Results for crystals that contain indium: minimum direct gaps

For 15 crystals that contain indium, the minimum direct gaps were calculated with PBE using GPAW 26.7.0, and the table gives the results. All calculations use structures previously relaxed with PBEsol. Unlike the other columns, the mean atomic mass follows directly from the formula.

```
crystal      structure  mean atomic mass (u)  minimum direct gap (eV)
LiInSn2O6         Pmm2                  45.5                      1.0
Al2In2As3P          Cm                  67.4                      0.9
GaInP2             R3m                  61.6                      0.8
CsRbInAgCl6      F-43m                  65.4                      0.9
ZnIn2O4           Pnma                  51.3                      0.8
Ga3InN4           P3m1                  47.5                      0.7
Sc2GaInS6        P-6m2                  46.7                      0.3
GaIn2N3         Cmc2_1                  56.9                      0.4
Al2InAs2P         P3m1                  58.3                      0.9
VInO4           I4_1/a                  38.3                      1.7
InSnBr3           Pnma                  94.6                      2.0
Al2InAsP2         P3m1                  50.9                      1.1
Ga3InO6             Cm                  42.0                      1.9
LaIn2BiO6        P-3m1                  67.4                      2.5
YInN2             R-3m                  57.9                      2.0
```

LaIn2BiO6 has the largest minimum direct gap, 2.5 eV, while Sc2GaInS6 has the smallest, 0.3 eV. Sorting by the minimum direct gap leaves the mean atomic mass without a clear pattern.